We run rVV10 calculations in the unnamed plane-wave code on 15 crystals of space group P2_1/m and collect their mean nearest-neighbour distances in the table below. The mean atomic mass in the table doesn't come from the calculations. We get it straight from the formula.

| crystal | mean atomic mass (u) | mean nearest-neighbour distance (Å) |
|---|---|---|
| Sn2Te | 121.67 | 2.87 |
| GePbSe2 | 109.44 | 2.86 |
| ZrMoTe4 | 116.26 | 2.84 |
| HfIn2Se3 | 107.51 | 2.81 |
| NbMoTe4 | 116.54 | 2.81 |
| WMoTe4 | 131.70 | 2.79 |
| ZrSe3 | 82.03 | 2.59 |
| Ge2TeS | 76.23 | 2.58 |
| MoSe3 | 83.22 | 2.36 |
| MoS3 | 48.03 | 2.21 |
| ZnPbO2 | 76.14 | 2.06 |
| ZnGeO2 | 42.50 | 1.95 |
| PbH9C3I | 27.09 | 1.32 |
| PbH9C3Cl | 20.55 | 1.29 |
| SnH9C3Cl | 14.23 | 1.27 |

Mean nearest-neighbour distance and mean atomic mass tend to move together here: a larger mean nearest-neighbour distance usually comes with a higher mean atomic mass. Compare GePbSe2 with WMoTe4. With 2.86 Å against 2.79 Å, GePbSe2 has the larger mean nearest-neighbour distance, yet its mean atomic mass of 109.44 u comes out lower than the 131.70 u we find for WMoTe4.

A calculation like this does not settle whether all these crystals can be made. Some of them exist only on paper.